# Volume per atom, maximum atomic spin moment and density across crystals that contain manganese

Computed with LDA (GPAW): volume per atom, maximum atomic spin moment and density for 18 crystals that contain manganese.

```
crystal             volume per atom (Å³)  max. spin moment of an atom (μB)  density (g/cm³)
MnZn2Ni (P4/mmm)                    11.5                             2.399            8.805
MnMo (Cmmm)                         12.8                             1.198            9.778
MnSi2 (I4/mmm)                      11.3                             0.892            5.440
Sr2TiMnO6 (Fm-3m)                   10.9                             2.494            5.687
MnNi6Sn (P4/mmm)                    11.2                             2.663            9.784
VMnO4 (Cmmm)                         9.0                             2.338            5.204
MnZn3 (Cu3Au type)                  12.2                             1.822            8.558
VMnO4 (Cmcm)                        10.4                             1.946            4.506
Mn2FePd3 (Cmmm)                     13.2                             3.248           10.144
MnHg2Te3 (Cm)                       31.1                             3.844            7.464
MnBi (NiAs type)                    20.4                             2.961           10.765
MgMn2S4 (spinel)                    16.6                             1.947            3.761
Mn3Ge (Cu3Au type)                  11.3                             1.497            8.748
MnPdSi (P-62m)                      13.2                             2.883            7.965
Y2MnNiO6 (P-3m1)                    11.6                             3.355            5.539
Li2MnO2 (P-3m1)                      8.9                             4.279            3.760
Mn4Hg3Pd (Im-3m)                    15.4                             3.330           12.542
MnNiP (P-62m)                       10.6                             2.007            7.523
```

In this set, the maximum atomic spin moment shows no clear trend with the volume per atom.